Results for crystals that contain phosphorus: electronic permittivity, band gap and Poisson's ratio

This table contains 18 crystals that contain phosphorus. Their electronic permittivity, band gap and Poisson's ratio were not taken from experiment but calculated with PBEsol in VASP.

```
crystal       structure  electronic relative permittivity  band gap (eV)  Poisson's ratio
LaYP2O8           I-4m2                               3.4           5.55            0.340
BPSO3                P1                               3.4           4.75            0.141
ScPO4          I4_1/amd                               3.8           4.68            0.282
Y2AsPO8           I-4m2                               3.5           4.22            0.315
Li2TaPO6             R3                               4.7           3.67            0.206
Na2CuPS4            I-4                               5.7           2.11            0.375
As2PN5               Cm                               6.4           1.89            0.195
Ca2PCl             P3m1                               4.9           1.86            0.386
B4PN3             P-43m                               6.2           1.52            0.147
LuAlP2             P3m1                               8.4           1.51            0.422
K4Mg4SbP3          I4mm                               6.5           1.50            0.230
Al4GaInP6          C222                               9.1           1.48            0.274
Zn2InPN4            I-4                               6.0           1.44            0.293
Mg3SiGe2P3N3       P31m                               7.8           1.42            0.289
Al2GaAsP2         I-4m2                               9.6           1.40            0.264
Au6AsPS6             R3                              11.2           1.37            0.365
Al3AsP2            Imm2                               8.7           1.33            0.274
Ag2AsPN4            I-4                               7.0           1.12            0.342
```

A tendency is seen for the electronic permittivity to be lower where the band gap is larger. Against this tendency, the electronic permittivity of Al4GaInP6 (9.1) is higher than that of Ag2AsPN4 (7.0), even though the band gap of Al4GaInP6 (1.48 eV) is larger than that of Ag2AsPN4 (1.12 eV). A mean electronic permittivity of 3.8 is obtained for the 5 crystals that contain oxygen, compared with 7.5 for the others.